# Maximum shift of a host atom, defect formation energy and density of states near the Fermi level of point defects in crystals that contain molybdenum from calculation

We calculate the maximum shift of a host atom, defect formation energy and density of states near the Fermi level of 16 point defects in crystals that contain molybdenum with r2SCAN+rVV10, using the unnamed plane-wave code, and collect the results in the table below.

```
crystal     crystal structure                                             defect  max. shift of a host atom (Å)  defect formation energy (eV)  DOS within 0.4 eV of the Fermi level (states/eV per atom)
TiAl6Mo                  C2/m                   O interstitial, cell of 25 atoms                            0.2                          -2.0                                                       0.30
MoP                   WC type                   P interstitial, cell of 37 atoms                            0.3                           5.2                                                       0.38
ZrMoTe4                P2_1/m                       Zr vacancy, cell of 23 atoms                            0.6                           4.7                                                       0.47
V2Mo2Te7Se               P3m1         Mo vacancy (site 1 of 2), cell of 35 atoms                            0.1                           3.8                                                       0.42
NbMoN2                  P-6m2                       Mo vacancy, cell of 35 atoms                            0.1                          -0.4                                                       0.19
ReMo3TeS7                P3m1  Re-on-Mo antisite (site 1 of 3), cell of 36 atoms                            0.0                           1.9                                                       0.36
Mo                        bcc                   N interstitial, cell of 33 atoms                            0.4                           0.5                                                       0.65
Ti2MoSi6                 C222                   O interstitial, cell of 37 atoms                            0.3                          -0.5                                                       0.29
NbMoS4                  P-6m2         S vacancy (next to 3 Mo), cell of 23 atoms                            0.1                           3.6                                                       0.43
W3Mo2N5                    Cm                   B interstitial, cell of 31 atoms                            0.8                           2.7                                                       0.39
ReMo3Te8                 Pmm2  Mo-on-Te antisite (site 4 of 4), cell of 24 atoms                            0.2                           4.4                                                       0.41
TiMo8                  I4/mmm                   H interstitial, cell of 28 atoms                            0.1                           0.0                                                       0.52
ZrMoSe4                 P-6m2                Zr-on-Mo antisite, cell of 24 atoms                            0.1                          -1.7                                                       0.39
MoSnSe2S2                P3m1   S-on-Mo antisite (site 1 of 2), cell of 36 atoms                            0.3                           4.6                                                       0.26
MoN                    P6_3mc                  He interstitial, cell of 33 atoms                            0.1                           4.3                                                       0.32
TaMoSe4                    Cm         Se vacancy (site 1 of 4), cell of 35 atoms                            0.4                           3.0                                                       0.41
```

The density of states near the Fermi level is highest for the N interstitial in Mo, at 0.65 states/eV per atom, and lowest for the Mo vacancy in NbMoN2, at 0.19 states/eV per atom. Knowing the defect formation energy of a crystal here tells you little about its density of states near the Fermi level.

We treat the defects as neutral and take the pure elements as the source and sink for added or removed atoms.